We run the unnamed code with r2SCAN on 6 crystals of two elements and report their calculated electron mean free path at 300 K, electron–phonon coupling constant and density of states at the Fermi level in the table.

| crystal | structure | electron mean free path at 300 K (nm) | electron–phonon coupling λ | DOS at the Fermi level (states/eV per atom) |
|---|---|---|---|---|
| MoSi2 | I4/mmm | 43 | 0.1 | 0.07 |
| NaAu2 | cubic Laves | 15 | 0.3 | 0.22 |
| ScAs | rock salt | 31 | 0.1 | 0.11 |
| YS | rock salt | 4 | 0.7 | 0.45 |
| Ta2Si | I4/mcm | 5 | 0.4 | 0.46 |
| CuSn | NiAs type | 16 | 0.3 | 0.31 |

Ta2Si shows the highest density of states at the Fermi level in the table (0.46 states/eV per atom), while MoSi2 shows the lowest (0.07 states/eV per atom). Where the electron–phonon coupling constant is larger, the density of states at the Fermi level is usually higher too. YS and Ta2Si run against this tendency: YS has the larger electron–phonon coupling constant of the two (0.7 against 0.4), yet its density of states at the Fermi level, 0.45 states/eV per atom, is lower than that of Ta2Si, 0.46 states/eV per atom.